This table gives calculated values of the formation energy and mean nearest-neighbour distance for 19 crystals of space group Cmmm. All calculations were carried out with PBEsol in SIESTA 5.4.2.

```
crystal     formation energy (eV/atom)  mean nearest-neighbour distance (Å)
Ba2SrHf3O9                      -3.602                                2.233
YNbO4                           -3.241                                2.020
TiVO4                           -2.961                                1.920
HfSnO4                          -2.642                                2.080
ScSbO4                          -2.335                                2.026
SiGeO4                          -2.192                                1.813
NbAsO4                          -2.025                                2.006
VFeO4                           -1.967                                1.871
TaAlSe2O2                       -1.564                                2.152
TaNb2N3                         -1.361                                2.177
NbMoS4                          -0.912                                2.383
TiTa3C4                         -0.829                                2.199
AlWS4                           -0.748                                2.351
W2MoS9                          -0.196                                2.317
MgIn2                           -0.047                                3.040
GeSnSe4                         -0.042                                2.608
PdPt3                           -0.026                                2.752
CuAg2Rh                          0.219                                2.717
W2MoSe9                          0.227                                2.451
```

The largest mean nearest-neighbour distance here is that of MgIn2, 3.040 Å, and the smallest is found for SiGeO4, 1.813 Å. The formation energy and the mean nearest-neighbour distance broadly move together. A crystal with a higher formation energy will usually have a larger mean nearest-neighbour distance, though not always. The trend does not hold everywhere. Compare VFeO4 and Ba2SrHf3O9, with a formation energy of -1.967 eV/atom and -3.602 eV/atom respectively. Although VFeO4 has the higher formation energy, its mean nearest-neighbour distance of 1.871 Å is smaller than the 2.233 Å found for Ba2SrHf3O9.